Calculated values of mean nearest-neighbour distance and formation energy, crystals that contain titanium

Values of mean nearest-neighbour distance and formation energy were calculated for 9 crystals that contain titanium using r2SCAN in the unnamed code and are tabulated here. The mean atomic mass is not a calculated result but follows directly from the formula.

| crystal | mean atomic mass (u) | mean nearest-neighbour distance (Å) | formation energy (eV/atom) |
|---|---|---|---|
| Ti2TaCu6Pt3 (Pmm2) | 104 | 2.617 | -0.1969 |
| TiTaNb3Ru5 (Pm) | 101 | 2.628 | -0.4398 |
| Zr2HfTiSi3Ge (Pm) | 71 | 2.586 | -0.8497 |
| Ti4In2SiO (P-3m1) | 58 | 2.459 | -0.8223 |
| TiNi (CsCl type) | 53 | 2.589 | -0.3343 |
| TiSiGe (Pnma) | 50 | 2.668 | -0.2619 |
| TiMo2N3 (P-3m1) | 47 | 2.145 | -0.9075 |
| ZrTiO4 (P-4m2) | 34 | 1.982 | -3.4051 |
| TiO2 (P2_1/c) | 27 | 1.906 | -3.2911 |

- The mean nearest-neighbour distance mostly increases along with the formation energy, with some exceptions.
- The tendency does not hold for Ti2TaCu6Pt3 and TiTaNb3Ru5. Although Ti2TaCu6Pt3 has a higher formation energy (-0.1969 eV/atom against -0.4398 eV/atom), its mean nearest-neighbour distance is smaller (2.617 Å against 2.628 Å).
- The 3 crystals that contain oxygen have a mean formation energy of -2.5062 eV/atom, against -0.4984 eV/atom for the others.
- The formation energy ranges from -3.4051 eV/atom for ZrTiO4 to -0.1969 eV/atom for Ti2TaCu6Pt3.